Calculated transverse speed of sound and Poisson's ratio of crystals that contain hafnium

Below are 8 crystals that contain hafnium with their transverse speed of sound and Poisson's ratio. The values come from PET-OMat-S calculations run in UPET.

```
crystal	structure	transverse speed of sound (km/s)	Poisson's ratio
Hf2NiRu	Immm	2.0	0.357
HfSiC2	Pm	2.5	0.357
YHf3Mn3Ge6	P6mm	2.5	0.267
Hf3P4	I-43d	2.6	0.299
HfTiTe2	P-62m	2.6	0.235
Hf4VN5	R-3m	3.3	0.265
HfTiCr2N4	P2/m	4.3	0.251
HfTi7Si8	Pm	4.3	0.239
```

- Of the crystals listed, 3 contain titanium. Their mean Poisson's ratio is 0.242, while the remaining crystals average 0.309.
- As a rule here, the Poisson's ratio is lower in crystals whose transverse speed of sound is higher.
- HfTiCr2N4 and HfTiTe2 go against this. Although HfTiCr2N4 has the higher transverse speed of sound of the two (4.3 km/s and 2.6 km/s), its Poisson's ratio of 0.251 is higher than the 0.235 of HfTiTe2.